**Bromine-doped crystals that contain selenium: distance to the site's neighbours and change in volume per atom**

Below are 10 bromine-doped crystals that contain selenium with their distance to the site's neighbours and change in volume per atom. All values come from PBE+D3(BJ) calculations run in the unnamed plane-wave code.

<table>
<tr><th>crystal</th><th>crystal structure</th><th>defect</th><th>mean distance to neighbours (Å)</th><th>change in volume (%)</th></tr>
<tr><td>ZrTiSe2S2</td><td>P3m1</td><td>Br-doped, cell of 24 atoms</td><td>2.6836</td><td>2.23</td></tr>
<tr><td>Pt2Se3S</td><td>P3m1</td><td>Br-doped, cell of 24 atoms</td><td>2.6473</td><td>1.80</td></tr>
<tr><td>In4TeSe2S</td><td>P3m1</td><td>Br-doped, cell of 32 atoms</td><td>2.8552</td><td>1.35</td></tr>
<tr><td>Ga3InTeSe3</td><td>P3m1</td><td>Br-doped, cell of 32 atoms</td><td>2.7400</td><td>1.18</td></tr>
<tr><td>BiSb3Te5Se</td><td>R3m</td><td>Br-doped, cell of 40 atoms</td><td>3.0583</td><td>0.94</td></tr>
<tr><td>Mo2Te3Se</td><td>P3m1</td><td>Br-doped, cell of 24 atoms</td><td>2.6282</td><td>0.25</td></tr>
<tr><td>Nb2W2Se3S5</td><td>P3m1</td><td>Br-doped, cell of 36 atoms</td><td>2.6300</td><td>0.19</td></tr>
<tr><td>W2SeS3</td><td>P-3m1</td><td>Br-doped, cell of 36 atoms</td><td>2.6410</td><td>0.06</td></tr>
<tr><td>VWSeS3</td><td>P3m1</td><td>Br-doped, cell of 24 atoms</td><td>2.5386</td><td>0.05</td></tr>
<tr><td>NbWSeS3</td><td>P3m1</td><td>Br-doped, cell of 24 atoms</td><td>2.5960</td><td>-0.08</td></tr>
</table>

- Of all entries, Br-doped BiSb3Te5Se reaches the largest distance to the site's neighbours with 3.0583 Å, while Br-doped VWSeS3 stays at 2.5386 Å, the smallest value listed.
- Crystals with a larger change in volume per atom mostly have a larger distance to the site's neighbours as well.
- Br-doped ZrTiSe2S2 and Br-doped BiSb3Te5Se break the pattern. Br-doped ZrTiSe2S2 has the larger change in volume per atom, 2.23 % to 0.94 %, but its distance to the site's neighbours is smaller, 2.6836 Å to 3.0583 Å.
- The same happens for Br-doped Pt2Se3S compared with Br-doped Ga3InTeSe3. With 1.80 % against 1.18 %, Br-doped Pt2Se3S has the larger change in volume per atom of the two, while its distance to the site's neighbours (2.6473 Å) is smaller than that of Br-doped Ga3InTeSe3 (2.7400 Å).
- The mean distance to the site's neighbours is 2.8204 Å for the 4 crystals that contain tellurium and 2.6227 Å for all others.